## Calculated effective electron mass and band gap of crystals that contain rubidium

In the table below, 13 crystals that contain rubidium are listed together with their effective electron mass and band gap, which were calculated with PBE using Quantum ESPRESSO.

| crystal | electron mass (mₑ) | band gap (eV) |
|---|---|---|
| Rb2ClF (P4/mbm) | 0.445 | 4.4 |
| Rb6ScAlO6 (Cm) | 0.425 | 2.5 |
| RbHg2BO3F2 (R32) | 0.501 | 0.9 |
| CsRbInAgCl6 (F-43m) | 0.274 | 1.0 |
| CsRbCl2 (P4/mmm) | 0.371 | 4.9 |
| Rb4SnO4 (P-1) | 0.403 | 2.2 |
| Rb4Br3Cl (Pm-3m) | 0.400 | 4.3 |
| RbAlO2 (Pna2_1) | 0.386 | 3.8 |
| RbPbBr3 (cubic perovskite) | 0.222 | 1.8 |
| Rb4AgCl5 (Immm) | 0.571 | 2.8 |
| Rb3KCl2F2 (Pm) | 0.508 | 4.7 |
| CsRbHfF6 (P3m1) | 0.520 | 7.1 |
| RbSrLaMoO6 (F-43m) | 0.741 | 1.9 |

RbSrLaMoO6 is found to have the largest effective electron mass in the table (0.741 mₑ), while RbPbBr3 has the smallest (0.222 mₑ). The values of the effective electron mass and of the band gap show no evident relation to each other in this table.